Below are the mean nearest-neighbour distance, density and formation energy of 10 crystals that contain platinum. The values are results of PBEsol calculations carried out with the unnamed plane-wave code. The column of mean atomic mass is derived from the formula of each crystal rather than calculated.

| crystal | mean nearest-neighbour distance (Å) | density (g/cm³) | mean atomic mass (u) | formation energy (eV/atom) |
|---|---|---|---|---|
| Ni6PtIrSi8 (Pm) | 2.29 | 8.0 | 60 | -0.6245 |
| Ni2Pd3PtSi3 (Amm2) | 2.36 | 10.2 | 80 | -0.7192 |
| PdPtSiGe (Pm) | 2.46 | 10.9 | 101 | -0.6064 |
| Fe2Ni4PdPt (Pmmm) | 2.49 | 11.3 | 81 | -0.0722 |
| NiCu2Pt (Cm) | 2.53 | 13.0 | 95 | -0.0463 |
| MgNbPt2 (P4/mmm) | 2.78 | 13.5 | 127 | -0.7575 |
| Pt2Si (I4/mmm) | 2.46 | 15.1 | 139 | -0.7496 |
| Pd5Pt3 (R-3m) | 2.75 | 15.8 | 140 | -0.0264 |
| MnFe2Pt5 (I4/mmm) | 2.70 | 16.8 | 143 | -0.1831 |
| Al2Pt9Ge (P4/mmm) | 2.73 | 17.8 | 157 | -0.5781 |

The mean nearest-neighbour distance ranges from 2.29 Å for Ni6PtIrSi8 to 2.78 Å for MgNbPt2. A larger mean nearest-neighbour distance usually goes together with a higher density in this table.

This does not hold for MgNbPt2 and MnFe2Pt5: MgNbPt2 has the larger mean nearest-neighbour distance of the two, 2.78 Å compared with 2.70 Å, while its density of 13.5 g/cm³ is lower than the 16.8 g/cm³ of MnFe2Pt5. NiCu2Pt and Pt2Si also deviate from the trend: NiCu2Pt has the larger mean nearest-neighbour distance (2.53 Å against 2.46 Å), but its density is lower (13.0 g/cm³ against 15.1 g/cm³).